## Point defects in crystals that contain scandium and their maximum gap near the Fermi level and outward shift of the neighbours

The table below lists the maximum gap near the Fermi level and outward shift of the neighbours of 9 point defects in crystals that contain scandium, as calculated with PBE in VASP.

| crystal | crystal structure | defect | max. gap near the Fermi level (eV) | mean outward shift of neighbours (Å) |
|---|---|---|---|---|
| LaScNb2O8 | I-4 | O vacancy (site 2 of 2), cell of 23 atoms | 2.25 | −0.10 |
| ScIn3O6 | R3 | Sc-on-In antisite (site 2 of 3), cell of 30 atoms | 2.22 | −0.06 |
| ScInCdO4 | Imma | In-on-Sc antisite, cell of 28 atoms | 1.64 | 0.06 |
| Sc2Al2InN5 | R3m | Sc-on-In antisite, cell of 40 atoms | 1.20 | −0.04 |
| Y2ScInN4 | Pmmm | Sc-on-Y antisite, cell of 32 atoms | 0.67 | −0.06 |
| ScInCu2O4 | P2/m | In-on-Cu antisite (site 2 of 2), cell of 32 atoms | 0.66 | 0.11 |
| YSc2InN4 | P2/m | Y-on-In antisite, cell of 32 atoms | 0.66 | 0.00 |
| Sc2Te2Se | – | Te vacancy, sheet, cell of 34 atoms | 0.47 | 0.33 |
| YSc5N6 | P2/m | N vacancy (site 1 of 4), cell of 23 atoms | 0.39 | 0.07 |

As a rule, those crystals whose outward shift of the neighbours is larger have a maximum gap near the Fermi level that is smaller. An exception is the In-on-Sc antisite in ScInCdO4 compared with the Sc-on-Y antisite in Y2ScInN4. Its outward shift of the neighbours is larger: 0.06 Å versus −0.06 Å. Its maximum gap near the Fermi level is larger: 1.64 eV versus 0.67 eV. The extremes of the outward shift of the neighbours in this set are the Te vacancy in Sc2Te2Se, at 0.33 Å, and the O vacancy in LaScNb2O8, at −0.10 Å, the former being the largest and the latter the smallest.